**Crystals of space group P3m1 that contain chlorine: lattice parameter a, density and formation energy**

We consider 8 crystals of space group P3m1 that contain chlorine. Their lattice parameter a, density and formation energy were calculated with UPET 0.3.1 at the PET-OMAD-S level and are listed below. Unlike the other columns, the mean atomic mass is not calculated but taken from the formula.

```
crystal       a (Å)  density (g/cm³)  mean atomic mass (u)  formation energy (eV/atom)
Sr2IBr2Cl     5.114             3.03                 82.90                     -2.0236
Ca2SbCl       4.560             3.00                 59.34                     -1.4992
K3Br2Cl       4.426             2.58                 52.09                     -1.8552
Ag2ICl        4.404             5.32                 94.52                     -0.3355
Zn2Hg2P2BrCl  4.004             6.06                 88.66                     -0.2999
NaAgCl2       3.952             3.97                 50.44                     -1.1187
Cu2AuCl3      3.620             6.05                 71.74                     -0.2104
BeCdNCl       3.582             4.12                 42.72                     -0.3365
```

The lattice parameter a is largest for Sr2IBr2Cl, at 5.114 Å, and smallest for BeCdNCl, at 3.582 Å. As the formation energy increases, the lattice parameter a mostly decreases. Not every pair follows this pattern. For Ag2ICl the formation energy is -0.3355 eV/atom and for NaAgCl2 it is -1.1187 eV/atom, so Ag2ICl has the higher formation energy, yet the lattice parameter a of Ag2ICl, 4.404 Å, is larger than the 3.952 Å of NaAgCl2.